### Calculated basal-plane product of resistivity and mean free path, Drude plasma energy and volume per atom of crystals that contain titanium

The table below lists the basal-plane product of resistivity and mean free path, Drude plasma energy and volume per atom of 12 crystals that contain titanium, calculated with r2SCAN in the unnamed code. Values of the mean atomic mass come from the chemical formula alone and are not outputs of the calculations.

```
crystal   structure  basal-plane product of resistivity and mean free path (×10⁻¹⁶ Ω m²)  mean atomic mass (u)  Drude plasma energy (eV)  volume per atom (Å³)
Ti2NbCN2       I4mm                                                                6.339                 38.11                     6.716                 10.16
ZrHfTiN3       I4mm                                                                6.492                 59.93                     6.807                 11.19
Ti2NiW       P4/mmm                                                                7.449                 84.57                     4.886                 14.69
TiTaSi2        R-3m                                                               11.496                 71.25                     4.555                 16.63
TiAl2Cu        P3m1                                                               11.570                 41.34                     3.537                 14.99
TiAl5           R32                                                               12.530                 30.46                     4.733                 15.95
TiCu           P3m1                                                               12.538                 55.71                     2.572                 14.66
Ti2AlCu        P3m1                                                               13.843                 46.57                     2.907                 15.43
TiAlW2       P4/mmm                                                               15.790                110.63                     4.928                 15.70
TiMoC           R3m                                                               15.830                 51.94                     3.217                 12.69
TiTaVC2         R3m                                                               24.096                 60.76                     2.550                 11.58
TiO           P-62m                                                               52.464                 31.93                     1.932                 10.26
```

Of the crystals listed, TiO has the largest basal-plane product of resistivity and mean free path, at 52.464 ×10⁻¹⁶ Ω m², and Ti2NbCN2 has the smallest, at 6.339 ×10⁻¹⁶ Ω m². Crystals with a higher Drude plasma energy generally have a smaller basal-plane product of resistivity and mean free path. Compared with TiAl2Cu, TiAlW2 has a higher Drude plasma energy (4.928 eV versus 3.537 eV) but a larger basal-plane product of resistivity and mean free path (15.790 ×10⁻¹⁶ Ω m² versus 11.570 ×10⁻¹⁶ Ω m²), contrary to the general pattern.